The data set covers 12 point defects in crystals that contain silicon. For each crystal it gives change in volume per atom and distance to the site's neighbours, calculated with PBEsol using the unnamed plane-wave code.

```
crystal    crystal structure                      defect  change in volume (%)  mean distance to neighbours (Å)
Si3C                     R3m                       25% B                  3.86                           2.0030
SiC                     C2/m   P-doped, cell of 72 atoms                 -0.43                           1.8863
Ti2Si3Ge                  C2  Cu-doped, cell of 36 atoms                 -0.16                           2.6302
SiGe3O8                   C2                    16.7% Bi                  8.10                           2.1110
Mg2Si           antifluorite  Al-doped, cell of 48 atoms                 -0.74                           2.6267
SiGe6Sn5                P31m   C-doped, cell of 36 atoms                 -3.47                           2.2153
CoSi                   P2_13                    12.5% Al                  4.41                           2.5586
SiO2                   I-42d                    12.5% Fe                  0.61                           1.7587
PtSi                    Pnma                    12.5% Pb                  5.66                           2.8105
MoSi2                 P6_222  Sn-doped, cell of 27 atoms                  3.83                           2.7398
Si2Ge3Sn5                R3m                      20% Al                 -4.40                           2.5398
SiGeO4                  P2_1   N-doped, cell of 24 atoms                  0.61                           1.7730
```

The distance to the site's neighbours ranges from 1.7587 Å for SiO2 with 12.5% Fe to 2.8105 Å for PtSi with 12.5% Pb. The distances to the site's neighbours and the changes in volume per atom in this table are not clearly related. CoSi with 12.5% Al and Si2Ge3Sn5 with 20% Al have nearly the same distance to the site's neighbours, 2.5586 Å and 2.5398 Å. Their changes in volume per atom differ clearly, at 4.41 % and -4.40 %. The 3 crystals that contain oxygen have a mean distance to the site's neighbours of 1.8809 Å. The others have a mean of 2.4456 Å.